Mean nearest-neighbour distance and density of crystals that contain phosphorus

Calculated mean nearest-neighbour distance and density for 6 crystals that contain phosphorus. Method: LDA. Code: VASP 6.6.1.

```
crystal       structure  mean nearest-neighbour distance (Å)  density (g/cm³)
LiMgP      half-Heusler                                2.561            1.997
Al4SbAs2P          P3m1                                2.439            3.649
In7AsP6             R3m                                2.531            5.014
Ga3As2P            P3m1                                2.384            5.081
B4Sb3P            P-43m                                2.095            5.751
CrP           NiAs type                                2.286            5.899
```

Trend: higher density, smaller mean nearest-neighbour distance. It holds for most rows, not all. One case that does not fit: In7AsP6 against Al4SbAs2P. The density of In7AsP6 is higher (5.014 g/cm³ against 3.649 g/cm³). Its mean nearest-neighbour distance is larger (2.531 Å against 2.439 Å). LiMgP has the largest mean nearest-neighbour distance in the table, 2.561 Å. B4Sb3P has the smallest, 2.095 Å. Volumes from LDA tend to be slightly smaller than measured ones. So densities come out slightly too high.